Calculated work function, density of states near the Fermi level and surface energy, films that contain copper

This table holds work function, density of states near the Fermi level and surface energy of 13 films that contain copper. None of it is measured. I calculated everything with PBE in SIESTA 5.4.2.

| crystal | crystal structure | film | work function (eV) | DOS within 0.2 eV of the Fermi level (states/eV per atom) | surface energy (J/m²) |
|---|---|---|---|---|---|
| ZnCuS2(11-20) | P3m1 | 7.5 Å | 5.7 | 0.48 | 0.5 |
| CoNiCuIr(110) | Pmm2 | 4.2 Å | 4.9 | 1.25 | 2.3 |
| Al2NiCu(110) | P4/mmm | 8.3 Å | 4.5 | 0.38 | 1.5 |
| VAlCoCu(110) | P4mm | 7.8 Å | 4.3 | 0.81 | 2.0 |
| TiCoCu2(110) | Pmmm | 6.5 Å | 4.3 | 0.97 | 1.9 |
| CuRu3(11-20) | P-6m2 | 6.8 Å | 4.2 | 1.18 | 3.0 |
| CuAuSnBi(11-20) | P3m1 | 8.9 Å | 4.2 | 0.43 | 0.7 |
| CoCu2Ag(110) | P4/mmm | 5.7 Å | 4.2 | 0.82 | 1.6 |
| CoCu(11-20) | WC type | 8.7 Å | 4.1 | 1.04 | 2.3 |
| NaCu4Sb2(11-20) | R-3m | 10.7 Å | 4.0 | 0.39 | 0.8 |
| BaNiCuAs2(100) | I-4m2 | 6.3 Å | 3.3 | 0.84 | 0.9 |
| SrCuO2(001) | Cmcm | 6.0 Å | 3.2 | 0.73 | 1.0 |
| Li2CuO2(010) | Immm | 3.7 Å | 2.9 | 0.69 | 0.7 |

Where the surface energy is higher, the density of states near the Fermi level is mostly higher as well. Compare Al2NiCu(110) and Li2CuO2(010). The surface energy of Al2NiCu(110) is higher (1.5 J/m² against 0.7 J/m²), but its density of states near the Fermi level, 0.38 states/eV per atom, is lower than that of Li2CuO2(010), 0.69 states/eV per atom. The density of states near the Fermi level ranges from 0.38 states/eV per atom for Al2NiCu(110) to 1.25 states/eV per atom for CoNiCuIr(110).